# Ionisation energy and band gap calculated for films with (11-20) faces

We calculated the ionisation energy and band gap of 12 films with (11-20) faces with LAK, using VASP, and collect the results in the table below. The crystal structures used in these calculations had been relaxed beforehand with PBEsol.

| crystal | crystal structure | film | ionisation energy (eV) | band gap (eV) |
|---|---|---|---|---|
| BaAgBi(11-20) | P6_3/mmc | 9.8 Å | 3.552 | 0.408 |
| SiGe3(11-20) | P3m1 | 11.9 Å, H-capped | 4.619 | 1.448 |
| BiSb(11-20) | R3m | 6.7 Å | 4.494 | 0.299 |
| InAgO2(11-20) | R-3m | 4.9 Å | 5.239 | 0.958 |
| Mg3P2(11-20) | P-3m1 | 10.3 Å | 4.629 | 1.530 |
| YHSe(11-20) | P-6m2 | 9.5 Å | 5.095 | 2.129 |
| Pb2SeS(11-20) | R-3m | 4.2 Å | 4.926 | 1.966 |
| Si3Sn(11-20) | P3m1 | 4.0 Å, H-capped | 5.731 | 3.263 |
| NaBeAs(11-20) | P6_3/mmc | 7.6 Å | 4.784 | 2.154 |
| LiAg2BrCl2(11-20) | P3m1 | 5.8 Å | 6.668 | 2.641 |
| Pb3SeS2(11-20) | P-3m1 | 8.4 Å | 4.756 | 1.655 |
| ZnHg4Se5(11-20) | R3m | 4.3 Å | 5.578 | 1.586 |

The band gap ranges from 0.299 eV for BiSb(11-20) to 3.263 eV for Si3Sn(11-20). The ionisation energy and the band gap are positively correlated: where the ionisation energy is higher, the band gap is usually larger too. This trend is not without exceptions. InAgO2(11-20) has a higher ionisation energy than Pb3SeS2(11-20) (5.239 eV against 4.756 eV), yet its band gap is smaller (0.958 eV against 1.655 eV).